Calculated bulk modulus, longitudinal speed of sound and elastic constant C11 of crystals with the Heusler structure

For each of 11 crystals with the Heusler structure, the table gives bulk modulus, longitudinal speed of sound and elastic constant C11. Values are results of PBEsol calculations carried out with the unnamed plane-wave code.

```
crystal  bulk modulus (GPa)  longitudinal speed of sound (km/s)  C11 (GPa)
PaInRu2               190.0                               4.199        220
MnAlFe2               222.7                               7.486        351
LiAl2Rh               128.6                               6.492        170
LiTa2Mo               173.1                               4.335        230
YInCu2                 98.0                               4.446        143
V2FeMo                248.5                               6.963        474
Ac2ZnHg                49.3                               2.806         70
VAlFe2                239.2                               7.887        444
RuWMo2                296.3                               5.662        389
LiIr2Si               252.8                               5.477        466
In2CoCu               127.2                               4.311        149
```

There is a tendency for the bulk modulus to be higher in crystals whose elastic constant C11 is higher, with some exceptions. The tendency does not hold for V2FeMo compared with RuWMo2. With a higher elastic constant C11 (474 GPa, against 389 GPa for RuWMo2), V2FeMo has a lower bulk modulus, 248.5 GPa against 296.3 GPa. Splitting the table by whether the crystals contain iron gives mean elastic constants C11 of 423 GPa for those 3 crystals and 230 GPa for the others. The highest elastic constant C11 in the table belongs to V2FeMo (474 GPa), the lowest to Ac2ZnHg (70 GPa).